**Computed band gap and volume per atom for crystals that contain antimony**

What follows is a table of 9 crystals that contain antimony with their band gap and volume per atom, each value calculated with rSCAN in VASP 6.6.1.

```
crystal         structure  band gap (eV)  volume per atom (Å³)
VWSb2               P-6m2          0.000                19.385
GaHgSbTe              R3m          0.000                32.042
Ga2SbAs3             P3m1          0.000                26.675
Ca3Ag3SbAsP           P-6          0.000                22.035
Ta4Fe4Bi3Sb         P-43m          1.106                18.056
B2SbAs                R3m          0.816                15.922
YPtSb        half-Heusler          0.450                23.794
BiSbO4               Cmcm          2.326                13.558
Ta2Fe2BiSb          P-4m2          1.055                17.772
```

The volume per atom tends to move opposite to the band gap, in the sense that crystals whose band gap is larger mostly have a smaller volume per atom. Not every pair fits, though. Ta4Fe4Bi3Sb has a band gap of 1.106 eV and B2SbAs one of 0.816 eV, so Ta4Fe4Bi3Sb is the one with the larger band gap, and still its volume per atom of 18.056 Å³ is larger than the 15.922 Å³ of B2SbAs. Among the crystals that contain bismuth, of which there are 3, the mean band gap comes to 1.496 eV. The other crystals have a mean of 0.211 eV.